Calculated band gap, volume per atom and maximum zone-centre phonon frequency without LO shift of crystals that contain sulfur

For 7 crystals that contain sulfur, the band gap, volume per atom and maximum zone-centre phonon frequency without LO shift were calculated with LDA in GPAW 26.7.0, and the results are collected in the table. The column for mean atomic mass is derived from the formula rather than from the calculations.

| crystal | structure | mean atomic mass (u) | band gap (eV) | volume per atom (Å³) | max. phonon at Γ, no LO shift (cm⁻¹) |
|---|---|---|---|---|---|
| Ag2S | antifluorite | 82.60 | 0.00 | 18.143 | 84.29 |
| Ge4Se3S | P4/mmm | 69.94 | 0.00 | 20.340 | 198.95 |
| Cd2SeS | P4/mmm | 83.96 | 0.00 | 20.235 | 209.80 |
| Ga4Se3S | P3m1 | 68.48 | 0.86 | 22.777 | 339.61 |
| ZrHfS4 | P-3m1 | 66.33 | 0.50 | 20.865 | 344.86 |
| FeS2 | Pnnm | 39.99 | 0.90 | 12.725 | 499.29 |
| CrMoS4 | P-6m2 | 46.03 | 0.21 | 16.018 | 510.45 |

On the whole, the crystals whose mean atomic mass is higher are those whose band gap is smaller. Ga4Se3S and CrMoS4 go against this tendency. The mean atomic mass of Ga4Se3S is higher (68.48 u against 46.03 u), while its band gap is larger: 0.86 eV against 0.21 eV.

With LDA, calculated band gaps tend to come out smaller than the measured values.